# Table: density, mean nearest-neighbour distance and formation energy of crystals that contain tantalum

This table holds the calculated density, mean nearest-neighbour distance and formation energy of 10 crystals that contain tantalum. The calculations were done in the unnamed code at the r2SCAN+rVV10 level. No calculation is involved in the mean atomic mass. It is fixed by the formula.

```
crystal,density (g/cm³),mean nearest-neighbour distance (Å),mean atomic mass (u),formation energy (eV/atom)
Na2TaNbO6 (R-3),5.89,2.0545,42,-2.849
Ba2TaBiO6 (R-3),8.09,2.1706,76,-2.837
Li2TaNbO6 (C2/c),5.43,1.9795,38,-2.835
TaNbAl2Pb4O12 (I4/mmm),9.23,2.0803,67,-2.446
Sr2TiTaNi2As4 (C222),6.74,2.6358,82,-0.876
Ta8Nb2C5 (C2/m),13.60,2.1853,113,-0.711
Ta2Al3Pt (P6_3/mmc),11.55,2.6227,106,-0.689
Ta2Al3Rh (P6_3/mmc),9.99,2.6146,91,-0.617
TaNi6Si4 (P-6m2),8.38,2.2738,59,-0.527
Ta6AlNi (Pm-3),14.60,2.6093,146,-0.082
```

The largest mean nearest-neighbour distance in the table belongs to Sr2TiTaNi2As4, with 2.6358 Å, and the smallest to Li2TaNbO6, with 1.9795 Å. In most cases, the crystal with the higher mean atomic mass also has the larger mean nearest-neighbour distance. This does not hold for Ta8Nb2C5 and Sr2TiTaNi2As4. The mean atomic mass of Ta8Nb2C5 is higher (113 u against 82 u), but its mean nearest-neighbour distance of 2.1853 Å is smaller than the 2.6358 Å of Sr2TiTaNi2As4.